## Calculated minimum optical phonon frequency and maximum zone-centre phonon frequency without LO shift for crystals of space group Pmm2 that contain tin

This table holds calculated minimum optical phonon frequency and maximum zone-centre phonon frequency without LO shift for 15 crystals of space group Pmm2 that contain tin. The method is PET-OMat-S, and the program is UPET.

```
crystal	min. optical phonon at Γ (cm⁻¹)	max. phonon at Γ, no LO shift (cm⁻¹)
Au5PdSn2	15.9	125.83
CuAgSnBi	22.9	195.61
NiCu2Ag3Sn2	29.6	183.18
In3Cu2Au2Sn	30.6	161.63
CdSnSeS	32.7	207.90
Cu3Ag3GeSn	39.7	184.06
Cu2AgSn	44.0	184.54
Ge2SnAs	56.1	166.05
MoGeSnC	59.6	585.69
TaSiSnC	66.2	806.61
NbSiSnC	69.8	799.48
VSiSnC	86.0	798.45
Ni5PdSn2	89.5	246.34
V2GeSnH2	92.3	1383.73
Co3Ni3Sn2	95.8	253.02
```

Crystals with a higher maximum zone-centre phonon frequency without LO shift mostly have a higher minimum optical phonon frequency too. CuAgSnBi and Ge2SnAs go against this. CuAgSnBi has the higher maximum zone-centre phonon frequency without LO shift, 195.61 cm⁻¹ to 166.05 cm⁻¹, while its minimum optical phonon frequency of 22.9 cm⁻¹ is lower than the 56.1 cm⁻¹ of Ge2SnAs. Compare TaSiSnC with Co3Ni3Sn2 as well. The maximum zone-centre phonon frequency without LO shift is higher for TaSiSnC (806.61 cm⁻¹) than for Co3Ni3Sn2 (253.02 cm⁻¹), and still the minimum optical phonon frequency of TaSiSnC is lower: 66.2 cm⁻¹ against 95.8 cm⁻¹. The minimum optical phonon frequency ranges from 15.9 cm⁻¹ for Au5PdSn2 up to 95.8 cm⁻¹ for Co3Ni3Sn2.